# Density of states near the Fermi level and Fermi velocity of crystals of two elements

Calculated values (PBEsol, CP2K 2026.2) of the density of states near the Fermi level and Fermi velocity for 6 crystals of two elements follow. All calculations use structures relaxed earlier with PBE. Unlike the other columns, the mean atomic mass needs no calculation beyond the formula.

```
crystal	DOS within 0.2 eV of the Fermi level (states/eV per atom)	mean Fermi velocity (×10⁵ m/s)	mean atomic mass (u)
NbC (rock salt)	0.4	8.13	52.46
HfSe2 (fluorite)	0.3	5.74	112.14
AlCo (WC type)	0.6	4.61	42.96
IrMo (Pmma)	0.7	5.42	144.09
Hf3Mn (P4/mmm)	1.3	2.86	147.60
Mo2N (R-3m)	0.6	4.10	68.64
```

As a rule, a higher Fermi velocity goes with a lower density of states near the Fermi level, though not in every case. An exception: IrMo, with Fermi velocity 5.42 ×10⁵ m/s, has a density of states near the Fermi level of 0.7 states/eV per atom, while Mo2N, with Fermi velocity 4.10 ×10⁵ m/s, has 0.6 states/eV per atom. So IrMo has the higher Fermi velocity, but its density of states near the Fermi level is higher.